# Crystals of three elements: calculated elastic constant C11, band gap, elastic constant C13 and mean nearest-neighbour distance

Below are 14 crystals of three elements. Their elastic constant C11, band gap, elastic constant C13 and mean nearest-neighbour distance come from PBEsol calculations carried out in GPAW.

| crystal | structure | C11 (GPa) | band gap (eV) | C13 (GPa) | mean nearest-neighbour distance (Å) |
|---|---|---|---|---|---|
| CaLiAs | P-6m2 | 105.06 | 0.202 | 7.60 | 2.70 |
| Tl2BrF | P4/mmm | 34.11 | 1.161 | 10.79 | 3.10 |
| InTlI2 | P4/mmm | 38.89 | 0.811 | 15.98 | 3.56 |
| Ca2MgTe3 | P-3m1 | 75.13 | 1.507 | 29.45 | 3.06 |
| Cd2TeS | P3m1 | 68.01 | 0.000 | 35.31 | 2.59 |
| Si6SnPb | R3m | 131.85 | 0.000 | 39.37 | 2.44 |
| Al3As2P | P3m1 | 139.84 | 1.261 | 40.98 | 2.41 |
| MgHg2S3 | P3m1 | 87.64 | 0.273 | 42.00 | 2.50 |
| AlGaSe3 | R3c | 132.04 | 0.193 | 46.94 | 2.53 |
| BeCd2Se3 | I-4m2 | 90.74 | 1.038 | 51.78 | 2.45 |
| HfTiB2 | P4/mmm | 292.14 | 0.000 | 57.53 | 2.33 |
| AlIn2P3 | I-4m2 | 131.09 | 1.276 | 58.02 | 2.46 |
| LuBO3 | R-3c | 296.61 | 4.978 | 112.71 | 1.55 |
| ZrTiN2 | P4/mmm | 501.89 | 0.000 | 116.33 | 2.20 |

The elastic constant C13 and the mean nearest-neighbour distance tend to move in opposite directions: a higher elastic constant C13 usually means a smaller mean nearest-neighbour distance. The tendency does not hold for AlGaSe3 and Si6SnPb. Although AlGaSe3 has the higher elastic constant C13, 46.94 GPa compared with 39.37 GPa, its mean nearest-neighbour distance of 2.53 Å is larger than the 2.44 Å of Si6SnPb.